Crystals of space group Fm-3m that contain gallium, elastic constant C12, mean nearest-neighbour distance and formation energy

The table holds the elastic constant C12, mean nearest-neighbour distance and formation energy of 6 crystals of space group Fm-3m that contain gallium. All values are my own calculations with PBEsol, run in GPAW 26.7.0.

\begin{tabular}{lrrr}
\hline
crystal & C12 (GPa) & mean nearest-neighbour distance (Å) & formation energy (eV/atom) \\
\hline
KGa3 & 26.0 & 3.030 & 0.12 \\
GaFe3 & 190.3 & 2.467 & -0.11 \\
Y6AlGaC2 & 33.5 & 2.610 & -0.49 \\
Y6GaInC2 & 33.6 & 2.617 & -0.56 \\
La2MnGa6 & 35.4 & 2.640 & -0.58 \\
Cs2LiGaCl6 & 19.6 & 2.645 & -1.71 \\
\hline
\end{tabular}

Of all entries, GaFe3 comes out with the highest elastic constant C12 (190.3 GPa), while Cs2LiGaCl6 has the lowest (19.6 GPa). On the whole, the elastic constant C12 is lower where the mean nearest-neighbour distance is larger. Compare La2MnGa6 with Y6AlGaC2: the first has the larger mean nearest-neighbour distance (2.640 Å against 2.610 Å) and still the higher elastic constant C12 (35.4 GPa against 33.5 GPa).